I ran r2SCAN+SOC calculations in the unnamed code for 6 crystals of space group P3m1. The table gives their density, band gap and lattice parameter a. Unlike the other columns, the mean atomic mass is fixed by the formula.

| crystal | density (g/cm³) | mean atomic mass (u) | band gap (eV) | a (Å) |
|---|---|---|---|---|
| GaAlSb2 | 4.846 | 85.06 | 0.38 | 4.337 |
| GaAlAs2 | 4.485 | 61.64 | 1.19 | 4.000 |
| NbMo3CN3 | 8.765 | 54.35 | 0.00 | 2.891 |
| ZrMo3CN3 | 8.448 | 54.14 | 0.00 | 2.925 |
| TiMo3CN3 | 8.093 | 48.72 | 0.00 | 2.867 |
| GaAlP2 | 3.226 | 39.66 | 1.86 | 3.854 |

Moving one element down its group, we get GaAlP2 1.86 eV, GaAlAs2 1.19 eV, GaAlSb2 0.38 eV. The band gap is lower at each step. Crystals with a larger band gap mostly have a lower density. It is a tendency, not a strict rule. Split the table by whether the crystals contain molybdenum. The 3 that do average 0.00 eV in band gap, the others 1.14 eV.